### Band gap, energy above the bulk and effective hole mass for single layers

Listed here are 11 single layers with their band gap, energy above the bulk and effective hole mass. I obtained every value from rev-vdW-DF2 calculations run in VASP 6.6.1.

| crystal | band gap (eV) | energy above the bulk (J/m²) | hole mass (mₑ) |
|---|---|---|---|
| HgSnSe2 | 0.36 | 0.3 | 0.14 |
| In6TeSe2S3 | 1.26 | 0.3 | 0.28 |
| Ge5Sn3Se4S4 | 0.78 | 0.5 | 0.31 |
| HfSn2SeS5 | 0.65 | 0.3 | 0.37 |
| SnS2 | 1.49 | 0.3 | 0.47 |
| InBr | 2.54 | 0.3 | 0.62 |
| BN | 4.29 | 0.4 | 0.65 |
| Al2InTlBr8 | 2.36 | 0.2 | 0.66 |
| ZrPtSe2S2 | 0.59 | 0.3 | 0.70 |
| AgBiP2Se6 | 1.36 | 0.3 | 0.94 |
| NiH2O2 | 0.68 | 0.5 | 1.12 |

NiH2O2 has the largest effective hole mass in the table, at 1.12 mₑ, and HgSnSe2 the smallest, at 0.14 mₑ. There is no evident tendency linking band gap and effective hole mass among these entries. I find a mean effective hole mass of 0.32 mₑ for the 4 crystals that contain tin and of 0.71 mₑ for the remainder.